For 13 crystals that contain chromium, we calculated the maximum atomic spin moment, formation energy and band gap with r2SCAN+rVV10, using VASP 6.6.1. The results are collected in the table below.

| crystal | structure | max. spin moment of an atom (μB) | formation energy (eV/atom) | band gap (eV) |
|---|---|---|---|---|
| ZrCrN2 | P-6m2 | 2.842 | -1.0943 | 0.00 |
| ZrCrCN | R3m | 2.764 | -0.9702 | 0.00 |
| CrSe2 | CdI2 type | 2.861 | -0.6439 | 0.00 |
| CrSe2 | Fd-3m | 2.882 | -0.6163 | 0.00 |
| CrSe2 | Pa-3 | 2.909 | -0.6004 | 0.00 |
| VCrSe2S2 | P3m1 | 1.022 | -0.7568 | 0.00 |
| VCrP2Se8 | C2 | 3.103 | -0.4408 | 0.16 |
| VCrO3 | R3c | 2.958 | -2.5714 | 0.41 |
| CrSb2F12 | P-1 | 3.698 | -2.5740 | 0.53 |
| Cr2SI2O | Pmm2 | 3.104 | -1.1373 | 0.58 |
| Cr2SBr2O | Pmm2 | 3.083 | -1.3403 | 0.84 |
| CrClO | Pmmn | 2.908 | -2.0439 | 1.45 |
| CrCl3 | R-3 | 2.956 | -1.5580 | 2.35 |

- Averaged over the 5 crystals that contain selenium, the band gap is 0.03 eV. For the remaining crystals, the average is 0.77 eV.
- The formation energy and the band gap broadly move in opposite directions: a higher formation energy usually goes with a smaller band gap.
- An example that departs from the trend is VCrP2Se8. Its formation energy of -0.4408 eV/atom lies above the -1.0943 eV/atom of ZrCrN2, yet its band gap is larger: 0.16 eV against 0.00 eV.